**Calculated mean nearest-neighbour distance, work function and surface energy of films with (001) faces**

The table lists the mean nearest-neighbour distance, work function and surface energy of 9 films with (001) faces, calculated with r2SCAN in VASP.

| crystal | crystal structure | film | mean nearest-neighbour distance (Å) | work function (eV) | surface energy (J/m²) |
|---|---|---|---|---|---|
| CuS2(001) | Pa-3 | 5.7 Å | 2.15 | 5.4 | 0.326 |
| Rh(001) | fcc | 9.4 Å | 2.64 | 5.1 | 2.613 |
| Ru2SiGe(001) | P2_1 | 14.3 Å | 2.40 | 4.6 | 2.315 |
| RhGe(001) | Pnma | 12.9 Å | 2.45 | 4.6 | 1.654 |
| CoGe(001) | P2_13 | 7.0 Å | 2.33 | 4.5 | 1.409 |
| HfSi(001) | Pnma | 7.8 Å | 2.54 | 4.1 | 2.493 |
| ZrTiSi4(001) | P2/c | 8.5 Å | 2.51 | 4.0 | 2.034 |
| Cd(001) | I4/mmm | 4.3 Å | 3.06 | 3.8 | 0.779 |
| Ba2IrO4(001) | I4/mmm | 13.2 Å | 2.23 | 2.2 | 0.488 |

Within these crystals, the mean nearest-neighbour distance gives little guide to the work function.